# Gallium-doped crystals: calculated change in volume per atom and substitution energy

Listed below are the change in volume per atom and substitution energy of 14 gallium-doped crystals, as calculated using r2SCAN+SOC and the unnamed code.

```
crystal     crystal structure                      defect  change in volume (%)  substitution energy (eV)
Cu2HgGeS4              Pmn2_1  Ga-doped, cell of 32 atoms                  0.03                      −0.9
CoPtO2                   R-3m  Ga-doped, cell of 28 atoms                 −0.19                      −1.4
Zn2GeSnN4                  Pc  Ga-doped, cell of 32 atoms                  0.22                       1.2
NbAlRu2               Heusler  Ga-doped, cell of 32 atoms                  0.02                       0.6
InMo6As                  Pm-3  Ga-doped, cell of 32 atoms                 −1.16                      −1.5
W2B                    I4/mcm  Ga-doped, cell of 24 atoms                  3.01                       2.3
CoSi2                fluorite  Ga-doped, cell of 24 atoms                  1.12                       0.8
TiTaAl2                P4/mmm  Ga-doped, cell of 32 atoms                 −0.19                       0.0
AlPd                    P2_13  Ga-doped, cell of 32 atoms                  0.12                       0.6
BN                   wurtzite  Ga-doped, cell of 72 atoms                  2.31                       4.6
TiAlCu2               Heusler  Ga-doped, cell of 32 atoms                 −0.11                       0.3
CaCuO2                 P4/mmm  Ga-doped, cell of 32 atoms                  0.87                      −1.7
InRh                CsCl type  Ga-doped, cell of 32 atoms                 −1.03                      −0.1
ZnCu2GeSe4              I-42m  Ga-doped, cell of 32 atoms                  1.07                       0.7
```

The substitution energy tends to be higher where the change in volume per atom is larger, although the trend is not strict. An exception is Ga-doped CaCuO2: its change in volume per atom (0.87 %) is larger than that of Ga-doped TiTaAl2 (−0.19 %), yet its substitution energy (−1.7 eV) is lower than that of Ga-doped TiTaAl2 (0.0 eV). The largest change in volume per atom in the table is that of Ga-doped W2B, at 3.01 %, whereas Ga-doped InMo6As, at −1.16 %, has the smallest.

Defect energies are reported for neutral defects, with the pure elements as the reservoirs for the exchanged atoms.